**Density, maximum atomic spin moment and volume per atom for a set of crystals that contain manganese**

Using VASP 6.6.1 with HSE06, we calculated the density, maximum atomic spin moment and volume per atom of 8 crystals that contain manganese. The results are tabulated here.

```
crystal	density (g/cm³)	max. spin moment of an atom (μB)	volume per atom (Å³)
MnS (wurtzite)	3.144	4.547	22.972
MnBe3Se4 (P-43m)	4.310	4.438	19.159
MnSe (zinc blende)	4.199	4.561	26.481
Mn2AlCo (F-43m)	6.148	3.752	13.221
Mn3BeSe4 (P-43m)	4.281	4.533	23.744
Mn5HgSe2S4 (P3m1)	4.297	4.561	24.520
MnCdTe2 (P-4m2)	5.152	4.526	34.045
MnBeSe2 (P-4m2)	4.332	4.496	21.263
```

Where the maximum atomic spin moment is larger, the density is usually lower. An exception is MnCdTe2, whose maximum atomic spin moment of 4.526 μB exceeds that of MnBe3Se4 (4.438 μB), yet whose density (5.152 g/cm³) is higher than that of MnBe3Se4 (4.310 g/cm³). The 5 crystals that contain selenium have a mean maximum atomic spin moment of 4.518 μB, the others 4.275 μB. The maximum atomic spin moment barely separates MnS (4.547 μB) from MnCdTe2 (4.526 μB), whereas the density does (3.144 g/cm³ versus 5.152 g/cm³).